The table below lists the density, formation energy, density of states near the Fermi level and lattice parameter a of 11 crystals of space group P-62m that contain nickel. All values were calculated with PBEsol in Quantum ESPRESSO 7.5.

```
crystal      density (g/cm³)  formation energy (eV/atom)  DOS within 0.2 eV of the Fermi level (states/eV per atom)   a (Å)
Sc6NiTe2               5.153                      -0.737                                                        1.3  7.6801
LaZnNi                 7.684                      -0.352                                                        0.7  7.1071
NiPdP                  8.856                      -0.528                                                        0.6  5.9505
Ni2P                   7.628                      -0.550                                                        0.6  5.8019
Ni6Sn2B                9.124                      -0.202                                                        0.5  6.4487
Ni6BC2                 8.412                       0.102                                                        0.5  5.2265
Ni6Si2B                7.762                      -0.531                                                        0.4  6.0754
ZnNiAg                 9.253                       0.105                                                        0.4  6.1387
Al2Ni                  4.739                      -0.432                                                        0.4  6.8658
Sc3Al3Ga2Ni            4.577                      -0.712                                                        0.3  6.5873
Ni6BAs2                8.814                      -0.310                                                        0.3  6.0185
```

Of all the crystals in the table, ZnNiAg has the highest formation energy, at 0.105 eV/atom, and Sc6NiTe2 has the lowest formation energy, at -0.737 eV/atom. The formation energy and the density tend to go together here. In most cases, a crystal whose formation energy is higher also has a density that is higher, although there can be exceptions. One exception is given by LaZnNi and NiPdP, with values of formation energy of -0.352 eV/atom and -0.528 eV/atom and values of density of 7.684 g/cm³ and 8.856 g/cm³. Here the crystal with the higher formation energy, LaZnNi, has the lower density.